For 14 crystals of four elements we give the density, mean nearest-neighbour distance and formation energy. All values were computed with r2SCAN using VASP.

```
crystal	density (g/cm³)	mean nearest-neighbour distance (Å)	formation energy (eV/atom)
Cs2PtSn2S4 (Fmmm)	4.58	2.7002	-0.6510
CaZrNi2Sb2 (R3m)	6.69	2.6025	-0.8122
In4Au4SnSb3 (Amm2)	9.57	2.8632	-0.1191
ZrVSiC (R3m)	5.44	2.2605	-0.5284
Ti2TaVO8 (Pmmm)	5.86	1.9670	-3.0915
HfTa4W2C7 (R3m)	14.50	2.2194	-0.5286
YAlGa2N4 (I-4m2)	5.99	2.0313	-0.7594
VWSi2C4 (P3m1)	6.31	1.9063	-0.0081
MgZn2TeSe2 (Cmc2_1)	4.72	2.5117	-0.9407
NaLaZr2O6 (P4/mmm)	5.25	2.2164	-3.4813
TaWCN (P-6)	14.29	2.0718	-0.5260
HfMoAs2O2 (C2/m)	7.72	2.1516	-1.5263
ZnCu2GeTe4 (I-42m)	5.92	2.5796	-0.2351
Al2GaInN4 (P-42m)	5.16	1.9440	-0.9738
```

The mean nearest-neighbour distance ranges from 1.9063 Å for VWSi2C4 to 2.8632 Å for In4Au4SnSb3. No clear link between the formation energy and the mean nearest-neighbour distance can be seen here.